For 7 films that contain hafnium, the density of states near the Fermi level and mean nearest-neighbour distance were obtained from r2SCAN calculations carried out in the unnamed code, and the results are compiled below.

```
crystal           crystal structure    film  DOS within 0.2 eV of the Fermi level (states/eV per atom)  mean nearest-neighbour distance (Å)
Hf2Ta3(001)                    C2/m  11.6 Å                                                        1.1                               2.7766
HfTiNbN3(11-20)                P3m1   4.6 Å                                                        0.6                               2.0832
Hf2NbVN4(010)                    Cm   4.7 Å                                                        0.5                               2.0581
HfN(10-10)                NiAs type  10.8 Å                                                        0.4                               2.2229
Hf2TiN3(100)                 P2_1/m   5.4 Å                                                        0.3                               2.0095
Hf2Ti2C3N(11-20)               R-3m   7.9 Å                                                        0.3                               2.1244
HfCu2P2(0001)                 P-3m1  18.2 Å                                                        0.1                               2.3427
```

The mean nearest-neighbour distances are not ordered in any evident manner by the densities of states near the Fermi level. The upper end of the mean nearest-neighbour distance range is occupied by Hf2Ta3(001) (2.7766 Å) and the lower end by Hf2TiN3(100) (2.0095 Å).